### Calculated longitudinal speed of sound, Young's modulus and maximum zone-centre phonon frequency without LO shift of crystals that contain yttrium

We report here the longitudinal speed of sound, Young's modulus and maximum zone-centre phonon frequency without LO shift of 8 crystals that contain yttrium. Each value comes from a PBE calculation run in the unnamed plane-wave code.

<table>
<tr><th>crystal</th><th>longitudinal speed of sound (km/s)</th><th>Young's modulus (GPa)</th><th>max. phonon at Γ, no LO shift (cm⁻¹)</th></tr>
<tr><td>Y5Si3Ge (P6_3/mcm)</td><td>5.14</td><td>101.4</td><td>254</td></tr>
<tr><td>Y2ScAlN4 (P-42m)</td><td>6.60</td><td>103.3</td><td>588</td></tr>
<tr><td>Y2SiGeO7 (Cm)</td><td>6.83</td><td>137.8</td><td>985</td></tr>
<tr><td>YScAlBiO6 (R3)</td><td>6.14</td><td>163.9</td><td>629</td></tr>
<tr><td>YHg (CsCl type)</td><td>3.29</td><td>69.0</td><td>93</td></tr>
<tr><td>CsYWMoO8 (P3m1)</td><td>3.02</td><td>29.8</td><td>965</td></tr>
<tr><td>Y4Bi3Sb (Pm-3m)</td><td>3.68</td><td>82.0</td><td>149</td></tr>
<tr><td>YSc3GaN5 (R3m)</td><td>7.93</td><td>258.1</td><td>622</td></tr>
</table>

There is a general tendency for the Young's modulus to be higher in crystals whose longitudinal speed of sound is higher. An exception is found in Y2ScAlN4 and YScAlBiO6. The longitudinal speed of sound is 6.60 km/s for Y2ScAlN4 and 6.14 km/s for YScAlBiO6, so Y2ScAlN4 has the higher longitudinal speed of sound, while its Young's modulus, 103.3 GPa, is lower than that of YScAlBiO6, 163.9 GPa.